Calculations with LDA in VASP have given us the volume per atom and density of 8 crystals of space group P4/mmm that contain sulfur, which are set out in the table below. The mean atomic mass depends only on the formula, so it is not an outcome of the calculations.

| crystal | volume per atom (Å³) | mean atomic mass (u) | density (g/cm³) |
|---|---|---|---|
| TiPbSO2 | 14.70 | 64 | 7.21 |
| NaTaSO2 | 14.93 | 54 | 5.96 |
| NaTaS2O | 17.93 | 57 | 5.26 |
| K2TaVS6 | 20.54 | 50 | 4.06 |
| Cd4Se3S | 21.10 | 90 | 7.07 |
| PbSnS2 | 24.09 | 98 | 6.72 |
| InHgS | 26.10 | 116 | 7.37 |
| Pb2TeS | 29.02 | 144 | 8.21 |

In most cases, the crystals whose volume per atom is larger are also those whose mean atomic mass is higher. The comparison between K2TaVS6 and TiPbSO2 runs the other way. Although the volume per atom of K2TaVS6 is larger, at 20.54 Å³ against 14.70 Å³, its mean atomic mass is lower, at 50 u against 64 u. Of all the entries, Pb2TeS shows the largest volume per atom, namely 29.02 Å³, and TiPbSO2 the smallest, namely 14.70 Å³.

LDA usually gives volumes slightly smaller than measured, and so densities that are slightly too high.